## Crystals that contain sulfur: band gap and density from calculations

What you see in the table are the band gap and density of 16 crystals that contain sulfur, calculated with PBEsol using the unnamed code. These results say nothing about whether every crystal here can be made. Some are known only on paper.

| crystal | structure | band gap (eV) | density (g/cm³) |
|---|---|---|---|
| Li8SeS3O16 | P1 | 4.694 | 2.4 |
| Li2InBS4 | I-4 | 2.980 | 3.0 |
| K2GaInS4 | I-4 | 2.179 | 3.1 |
| SnS2 | Fd-3m | 1.065 | 4.4 |
| MgCd3Se2S2 | Cmm2 | 1.177 | 4.7 |
| CdS | P6_3mc | 1.030 | 4.9 |
| V2NiS4 | C2/m | 0.000 | 4.9 |
| Zn6Te2SeS3 | Pmm2 | 1.088 | 5.1 |
| YCuSO | P4/nmm | 1.552 | 5.7 |
| Hf2TiS6 | Immm | 0.000 | 6.0 |
| Zn2Hg2SeS3 | P3m1 | 0.190 | 6.4 |
| MgAu2SiSe3S | Cm | 0.380 | 6.4 |
| InTlS2 | I222 | 0.197 | 6.4 |
| CeCrAsS | P4/nmm | 0.000 | 6.5 |
| Rh3Sn2S2 | R-3m | 0.000 | 8.3 |
| VWCS | R3m | 0.000 | 9.7 |

If you scan the density column, the top value belongs to VWCS with 9.7 g/cm³ and the bottom value to Li8SeS3O16 with 2.4 g/cm³. Roughly speaking, the crystals with the larger band gap are the ones with the lower density, though there are exceptions. Not every pair fits. For MgAu2SiSe3S the band gap is 0.380 eV and for V2NiS4 it is 0.000 eV, so MgAu2SiSe3S is ahead there. Its density, however, is higher: 6.4 g/cm³ for MgAu2SiSe3S, 4.9 g/cm³ for V2NiS4.